### Results for crystals of space group P422: lattice parameter a, density and bulk modulus

The table lists the lattice parameter a, density and bulk modulus of 8 crystals of space group P422, calculated with PBEsol in the unnamed plane-wave code. Mean atomic masses were taken from the chemical formulas, not from the calculations.

```
crystal,mean atomic mass (u),a (Å),density (g/cm³),bulk modulus (GPa)
TaNbS8,53.0,5.47,4.8,74
Ta8B3C,124.3,5.69,15.6,271
TaNbTe8,129.5,6.50,7.5,39
Ta8Ni3Pt,151.6,6.22,16.0,239
Ta8BC3,124.5,5.57,16.1,282
Al8Cu2PtIr,60.9,6.06,6.7,134
Ta8NiPt3,174.3,6.32,17.2,248
TaNbSe8,90.6,5.89,6.8,55
```

TaNbTe8 had the largest lattice parameter a, at 6.50 Å, and TaNbS8 the smallest, at 5.47 Å. Where the lattice parameter a was larger, the mean atomic mass was usually higher too. Al8Cu2PtIr (lattice parameter a 6.06 Å, mean atomic mass 60.9 u) and Ta8BC3 (lattice parameter a 5.57 Å, mean atomic mass 124.5 u) did not fit: the crystal with the larger lattice parameter a had the lower mean atomic mass. The mean lattice parameter a was 6.20 Å for the 3 crystals that contain platinum and 5.82 Å for all other entries. The series TaNbS8 5.47 Å, TaNbSe8 5.89 Å, TaNbTe8 6.50 Å differed in one element only, taken down a group, and the lattice parameter a grew at each step.